For this report I calculated the gap between filled and empty levels and maximum atomic spin moment of 7 point defects in crystals that contain lithium, using LDA in Quantum ESPRESSO, and the results are gathered in the table below. Before these calculations, the structures were relaxed using a different method, r2SCAN.

```json
[
  {"crystal": "Li3TaO4", "crystal structure": "I-43m", "defect": "Li vacancy, cell of 31 atoms", "gap between filled and empty levels (eV)": 0.0, "max. spin moment of an atom (μB)": 0.1},
  {"crystal": "LiVMnO4", "crystal structure": "Cmcm", "defect": "12.5% N", "gap between filled and empty levels (eV)": 0.0, "max. spin moment of an atom (μB)": 3.5},
  {"crystal": "Li2SiO3", "crystal structure": "Cmc2_1", "defect": "Li-on-Si antisite, cell of 36 atoms", "gap between filled and empty levels (eV)": 0.0, "max. spin moment of an atom (μB)": 0.9},
  {"crystal": "Li4HgP2", "crystal structure": "R-3m", "defect": "Mn-doped, cell of 28 atoms", "gap between filled and empty levels (eV)": 0.0, "max. spin moment of an atom (μB)": 3.5},
  {"crystal": "LiBO2", "crystal structure": "P2_1/c", "defect": "N-doped, cell of 32 atoms", "gap between filled and empty levels (eV)": 0.9, "max. spin moment of an atom (μB)": 0.4},
  {"crystal": "Li2S", "crystal structure": "antifluorite", "defect": "Cd-doped, cell of 48 atoms", "gap between filled and empty levels (eV)": 0.1, "max. spin moment of an atom (μB)": 0.2},
  {"crystal": "LiO", "crystal structure": "P6_3/mmc", "defect": "Mg-doped, cell of 32 atoms", "gap between filled and empty levels (eV)": 0.0, "max. spin moment of an atom (μB)": 0.1}
]
```

No clear trend links the maximum atomic spin moment to the gap between filled and empty levels in this set of results.